Table of maximum atomic spin moments, crystals of three elements

Calculated maximum atomic spin moments for 15 crystals of three elements follow. Method: optB88-vdW, program: SIESTA 5.4.2. All structures were relaxed with r2SCAN before these calculations. Mean atomic mass is not a calculated result. It follows from the formula.

| crystal | structure | max. spin moment of an atom (μB) | mean atomic mass (u) |
|---|---|---|---|
| Mn3AlC | Pm-3m | 2.14 | 40.8 |
| TiFe2O4 | spinel | 3.56 | 31.9 |
| MnPbO2 | Cmcm | 3.00 | 73.5 |
| Ca2Cr2O5 | Pbam | 2.72 | 29.3 |
| V2Si2O7 | Fd-3m | 1.90 | 24.5 |
| TiFeO3 | R3c | 3.58 | 30.3 |
| TiAlCu | Imma | 0.81 | 46.1 |
| BaMnO3 | R3m | 2.46 | 48.1 |
| Ti2CoO4 | spinel | 2.15 | 31.2 |
| K2CuCl4 | P4/mmm | 0.44 | 40.5 |
| Sr3Ru2O7 | I4/mmm | 1.23 | 48.1 |
| Fe2NiSn | F-43m | 2.77 | 72.3 |
| Fe2CoO4 | spinel | 3.34 | 33.5 |
| MnCo2Se4 | C2/m | 3.80 | 69.8 |
| Cr2CoO4 | spinel | 2.67 | 32.4 |

- The largest maximum atomic spin moment in the table belongs to MnCo2Se4 (3.80 μB), the smallest to K2CuCl4 (0.44 μB).
- In this set, maximum atomic spin moment does not follow mean atomic mass in any clear way.
- With mean atomic mass of 40.8 u and 40.5 u, Mn3AlC and K2CuCl4 are near twins in that respect. In maximum atomic spin moment they differ: 2.14 μB and 0.44 μB.